Computed electron affinity, minimum direct gap and ionisation energy of films with (100) faces

The following table holds the electron affinity, minimum direct gap and ionisation energy of 12 films with (100) faces. All values come from calculations with vdW-DF-C09 in SIESTA. We first relax all structures with PBE and then run the calculations on them.

```
crystal         crystal structure              film  electron affinity (eV)  minimum direct gap (eV)  ionisation energy (eV)
BaSrHf2O6(100)              I-42m             8.8 Å                   2.101                    3.598                    5.61
Cs2S3(100)                 Cmc2_1            15.7 Å                   2.391                    1.428                    3.82
ZrHfO4(100)                 I-4m2             4.0 Å                   2.854                    4.609                    7.21
Sr2ZrTiO6(100)               I4/m             8.5 Å                   3.010                    2.857                    5.87
CdSn2O3(100)                 C2/m             4.6 Å                   3.373                    0.991                    4.34
Sc3Al2N5(100)                C2/m            13.9 Å                   3.625                    1.175                    4.54
Al3AsP2(100)                I-4m2             3.9 Å                   3.654                    2.238                    5.74
AlGa2As3(100)                Imm2            10.2 Å                   4.163                    1.288                    5.04
ScInO3(100)                  C2/m             5.8 Å                   4.215                    1.833                    5.99
Ge3Sn2(100)                  C2/m  12.5 Å, H-capped                   4.314                    0.183                    4.50
Si2GeC(100)                Pmn2_1            12.4 Å                   4.711                    0.378                    4.94
TiWO5(100)                 Pmn2_1             9.5 Å                   5.336                    1.534                    6.42
```

Sorting by ionisation energy, we find that the minimum direct gap mostly rises along with it. A comparison of Si2GeC(100) and Cs2S3(100) runs against this tendency. Si2GeC(100) has the higher ionisation energy of the two (4.94 eV against 3.82 eV), while its minimum direct gap (0.378 eV) is smaller than that of Cs2S3(100) (1.428 eV). The mean minimum direct gap is 2.570 eV among the 6 crystals that contain oxygen and 1.115 eV among the others. ZrHfO4(100) gives the largest minimum direct gap, 4.609 eV. At the other end, Ge3Sn2(100) gives 0.183 eV.